We take 10 crystals that contain indium and compare their shear modulus and elastic constant C12, calculated with r2SCAN+rVV10 using VASP 6.6.1.

| crystal | shear modulus (GPa) | C12 (GPa) |
|---|---|---|
| LaIn (CsCl type) | 23.14 | 47.4 |
| GaIn3P4 (P-43m) | 39.18 | 57.4 |
| GaIn3As4 (P-43m) | 32.47 | 48.2 |
| InPt3 (Cu3Au type) | 74.75 | 194.2 |
| GaIn3N4 (P-43m) | 62.32 | 139.1 |
| In4AsP3 (P-43m) | 32.61 | 53.6 |
| ScIn3 (Cu3Au type) | 27.54 | 46.7 |
| In4AsN3 (P-43m) | 39.41 | 93.1 |
| InAs (Pa-3) | 31.22 | 38.8 |
| GaIn3Sb4 (P-43m) | 23.68 | 35.7 |

The highest elastic constant C12 belongs to InPt3, at 194.2 GPa, and the lowest elastic constant C12 to GaIn3Sb4, at 35.7 GPa. Sort by shear modulus and the elastic constant C12 mostly climbs along, though a few crystals step out of line. The trend fails for InAs and LaIn. InAs leads in shear modulus, 31.22 GPa to 23.14 GPa, and yet its elastic constant C12 of 38.8 GPa is lower than the 47.4 GPa of LaIn.